## Computed formation energy, mean nearest-neighbour distance, minimum direct gap and effective electron mass of crystals that contain tin

Calculated formation energy, mean nearest-neighbour distance, minimum direct gap and effective electron mass of 13 crystals that contain tin are collected in the table. All values were obtained with LAK in VASP 6.6.1.

| crystal | formation energy (eV/atom) | mean nearest-neighbour distance (Å) | minimum direct gap (eV) | electron mass (mₑ) |
|---|---|---|---|---|
| SiGeSn2O8 (Imm2) | −2.086 | 1.86 | 2.708 | 0.271 |
| SnSiO4 (P-42_1m) | −2.318 | 1.83 | 3.078 | 0.309 |
| SiSnC2 (R3m) | 0.403 | 1.96 | 2.832 | 0.324 |
| ZrGe2SnO6 (P4/mmm) | −1.725 | 2.20 | 1.957 | 0.326 |
| ZrSnPb2O6 (I4mm) | −2.281 | 2.16 | 3.273 | 0.338 |
| HfSi2SnO8 (Immm) | −2.742 | 1.84 | 3.602 | 0.369 |
| HfSnO4 (R-3m) | −2.770 | 2.19 | 3.621 | 0.377 |
| Ba2ZrSnO6 (P4/mmm) | −3.131 | 2.26 | 4.346 | 0.398 |
| BaSrZrSnO6 (F-43m) | −3.121 | 2.24 | 5.174 | 0.461 |
| SnSiO4 (I-4) | −2.311 | 1.67 | 4.165 | 0.537 |
| Hf2SiSnO8 (I-4m2) | −3.100 | 1.84 | 4.257 | 0.575 |
| SrSn2PbO6 (P-6m2) | −1.824 | 2.24 | 3.184 | 0.693 |
| Sn2O3 (P2_1/c) | −1.699 | 2.09 | 1.921 | 0.868 |

Across these crystals, the mean nearest-neighbour distance does not follow the effective electron mass in any clear way. The largest mean nearest-neighbour distance in the set belongs to Ba2ZrSnO6, at 2.26 Å, while SnSiO4 (I-4) has the smallest mean nearest-neighbour distance, at 1.67 Å.